### Formation energy and volume per atom of crystals that contain titanium

Below are 8 crystals that contain titanium. The columns give their formation energy and volume per atom. These values come from rVV10 calculations in the unnamed code. The mean atomic mass is not a calculated result. It follows from the formula. Calculations of this kind do not show whether all of these crystals can be made. Some exist only on paper.

```
crystal	formation energy (eV/atom)	volume per atom (Å³)	mean atomic mass (u)
Ti3Te4 (R-3m)	-0.3784	26.5	93.43
TiMoTe2S2 (P3m1)	-0.7209	23.0	77.19
TiMoTeSeS2 (P3m1)	-0.8303	21.6	69.08
Ti2Sn2SeS7 (P3m1)	-0.8956	22.1	53.05
Ti4Te5S3 (Cm)	-0.9396	25.3	77.14
TiMoSe2S2 (P3m1)	-0.9409	20.5	60.98
Ti4ZnPbN2 (P-6m2)	-0.9440	14.5	61.51
TiVS4 (P-3m1)	-1.2005	18.7	37.84
```

- Crystals with a higher formation energy mostly have a larger volume per atom as well. This is a tendency, not a strict rule.
- An exception: TiMoTeSeS2 has a formation energy of -0.8303 eV/atom, above the -0.9396 eV/atom of Ti4Te5S3. Its volume per atom, 21.6 Å³, is smaller than the 25.3 Å³ of Ti4Te5S3.
- The 4 crystals that contain tellurium have a mean formation energy of -0.7173 eV/atom. The remaining crystals average -0.9952 eV/atom.